This entry collects minimum direct gap and formation energy of 14 crystals that contain gallium. We calculated everything with PBEsol, using VASP 6.6.1.

| crystal | structure | minimum direct gap (eV) | formation energy (eV/atom) |
|---|---|---|---|
| YAl2Ga3N6 | P3m1 | 2.128 | -0.967 |
| Sc7GaN8 | P-6m2 | 1.395 | -1.727 |
| YMgGaSnN4 | Pm | 0.879 | -0.709 |
| AlGaAu2S4 | I-4 | 0.317 | -0.486 |
| GaCuTe2 | I-42d | 0.347 | -0.239 |
| LiGaO2 | Pna2_1 | 3.258 | -2.104 |
| AlGa3SbAs3 | Amm2 | 0.231 | -0.266 |
| GaAuSiSe4 | I-4 | 1.065 | -0.352 |
| MgAlGaSe4 | I-4 | 2.220 | -0.853 |
| AlGaS3 | R-3c | 1.400 | -0.754 |
| Sc2Ga2SbN5 | I-4m2 | 0.733 | -0.677 |
| Ga2InN3 | C2/m | 0.432 | -0.009 |
| CaYGaO4 | I4mm | 4.232 | -2.839 |
| AlGaInAs3 | Cm | 0.516 | -0.305 |

Roughly speaking, formation energy runs against minimum direct gap: a larger minimum direct gap mostly goes with a lower formation energy. GaAuSiSe4 and Sc2Ga2SbN5 don't fit this. The minimum direct gap of GaAuSiSe4 is larger (1.065 eV vs. 0.733 eV), but its formation energy of -0.352 eV/atom is higher than the -0.677 eV/atom of Sc2Ga2SbN5. Ga2InN3 comes out with the highest formation energy, -0.009 eV/atom. The lowest formation energy belongs to CaYGaO4, at -2.839 eV/atom.